**Table of densities of states near the Fermi level for crystals that contain antimony**

Below are the densities of states near the Fermi level of 13 crystals that contain antimony. These were computed, not measured. We used r2SCAN+rVV10 as run in VASP. A prior relaxation with r2SCAN supplied the crystal structures. The mean atomic mass came from the formula alone, not from the calculations.

| crystal | structure | DOS within 0.2 eV of the Fermi level (states/eV per atom) | mean atomic mass (u) |
|---|---|---|---|
| BSi2Sb | I-42d | 0.05 | 47.2 |
| Mg3Sb2P4 | P-43m | 0.21 | 48.9 |
| Ga4SbN3 | P3m1 | 0.12 | 55.3 |
| InAg2SbO5 | P4mm | 0.48 | 59.1 |
| Ti6GaSb | P-6m2 | 0.94 | 59.8 |
| Cu3Sb2P4 | P-43m | 0.51 | 62.0 |
| BSb | R-3m | 0.04 | 66.3 |
| AlBSb2 | R3m | 0.02 | 70.3 |
| Cu2AgSb | F-43m | 0.28 | 89.2 |
| SrZn2Sb2 | P-3m1 | 0.02 | 92.4 |
| In3Ag3SnSb | Pm | 0.36 | 113.6 |
| NaHgSb | P4/nmm | 0.23 | 115.1 |
| NaPbSb | P4/nmm | 0.15 | 117.3 |

We looked for a link between density of states near the Fermi level and mean atomic mass. The table showed none that was clear. The 3 crystals that contain boron had a mean density of states near the Fermi level of 0.04 states/eV per atom. The others averaged 0.33 states/eV per atom.